# Crystals that contain oxygen: volume per atom and density

The table below gives the volume per atom and density of 7 crystals that contain oxygen, calculated with RPBE+D3 in VASP. The mean atomic mass is not a calculated result but follows directly from the chemical formula.

| crystal | structure | volume per atom (Å³) | density (g/cm³) | mean atomic mass (u) |
|---|---|---|---|---|
| TiO2 | P4_2/mnm | 10.7 | 4.1 | 26.6 |
| NiO | rock salt | 9.5 | 6.5 | 37.3 |
| Cu2O | Pn-3m | 13.6 | 5.8 | 47.7 |
| CdO | rock salt | 14.0 | 7.6 | 64.2 |
| HfO2 | Pca2_1 | 11.2 | 10.4 | 70.2 |
| HfO2 | P4_2/mnm | 12.7 | 9.2 | 70.2 |
| Eu2O3 | P-3m1 | 14.8 | 7.9 | 70.4 |

The largest volume per atom in the table belongs to Eu2O3 (14.8 Å³). The smallest volume per atom belongs to NiO (9.5 Å³). On balance, a higher mean atomic mass goes with a larger volume per atom in this set. An exception is HfO2 (Pca2_1) compared with Cu2O: although the mean atomic mass of HfO2 (Pca2_1) is higher (70.2 u against 47.7 u), its volume per atom is smaller (11.2 Å³ against 13.6 Å³). The volumes per atom of HfO2 (Pca2_1) and Eu2O3, at 11.2 Å³ and 14.8 Å³, are well apart, even though their mean atomic masses are nearly equal at 70.2 u and 70.4 u.